I computed the volume per atom, formation energy and density of 21 crystals of space group Pm at the PET-MAD-S 1.6 level with UPET, and the table below summarizes the values. The mean atomic mass follows from the formula alone and is not a result of the calculations.

```
crystal	mean atomic mass (u)	volume per atom (Å³)	formation energy (eV/atom)	density (g/cm³)
ZrWC	96	13.34	0.05	11.9
Zr3Ti5Si8	46	15.94	-0.85	4.8
ZrHfCN	74	12.36	-1.59	9.9
HfTaC2	96	11.72	-0.95	13.6
Al2InSbAs4	74	26.52	-0.26	4.6
Zn8Cd2TeSeS8	61	21.84	-0.89	4.6
Pt2SiGe	123	15.80	-0.58	12.9
Al7GaP8	32	20.56	-0.70	2.6
Si4Ge3Sn	56	22.70	0.07	4.1
Zr2As3PS12	46	26.77	-0.66	2.8
ZrIr3Si3Ge	103	15.74	-0.62	10.9
K2GeSnBr6	75	35.50	-1.35	3.5
Ti2PtIrSi4	74	14.55	-0.52	8.5
Ga2Au2SeS3	89	19.19	-0.25	7.7
Si4GeC	33	16.52	0.48	3.3
Si8Ge6SnPb5	91	26.73	0.27	5.6
La2Y2N3F3	55	16.89	-2.75	5.5
Cu4BiAs3S4	68	20.44	-0.23	5.5
Al12Sb2As9P	53	23.74	-0.54	3.7
Mg2Cd2TeS3	62	26.34	-1.10	3.9
ZnCd3SeS3	72	24.64	-0.85	4.9
```

- Crystals with a larger volume per atom tend to have a lower density, although the trend is not without exceptions.
- For Si8Ge6SnPb5 and Si4GeC, the trend is reversed: Si8Ge6SnPb5 has the larger volume per atom of the two (26.73 Å³ and 16.52 Å³), but the density of Si8Ge6SnPb5 (5.6 g/cm³) is higher than that of Si4GeC (3.3 g/cm³).
- Even with a larger volume per atom, Si8Ge6SnPb5 is denser than Si4GeC. The reason is the mean atomic mass, which is 91 u for Si8Ge6SnPb5 and 33 u for Si4GeC.
- In this set, the volume per atom is largest for K2GeSnBr6 and smallest for HfTaC2.
- Of the crystals in the table, 3 contain tin. Their mean volume per atom is 28.31 Å³, while that of the others is 19.05 Å³.